## Calculated work function, density of states near the Fermi level and net spin moment per atom for films with (0001) faces that contain cobalt

We run PBE calculations in SIESTA 5.4.2 on 8 films with (0001) faces that contain cobalt and collect their work function, density of states near the Fermi level and net spin moment per atom in the table below. Before these calculations, we relax the crystal structures with a different method, PBEsol.

| crystal | crystal structure | film | work function (eV) | DOS within 0.2 eV of the Fermi level (states/eV per atom) | net moment per atom (μB) |
|---|---|---|---|---|---|
| Ta5Co9Ag6(0001) | – | 10 Å, Ag at the surface | 4.939 | 0.651 | 0.10 |
| TaCo3(0001) | – | 10 Å, Co at the surface | 4.652 | 0.846 | 0.54 |
| Co2Pd(0001) | – | 12 Å, Pd at the surface | 4.981 | 0.869 | 1.19 |
| Co2Ir(0001) | – | 12 Å, Ir at the surface | 5.097 | 0.978 | 1.17 |
| Co3W(0001) | P6_3/mmc | 4.0 Å | 4.689 | 1.109 | 0.48 |
| Co2Ru(0001) | – | 12 Å, Ru at the surface | 5.058 | 1.127 | 0.94 |
| FeCo2(0001) | P-3m1 | 12.1 Å | 4.846 | 1.203 | 1.95 |
| Co(0001) | P6_3/mmc | 6.0 Å | 4.876 | 1.237 | 1.73 |

The work function runs from 4.652 eV for TaCo3(0001) up to 5.097 eV for Co2Ir(0001). In this table, work function and net spin moment per atom don't track each other in any clear way.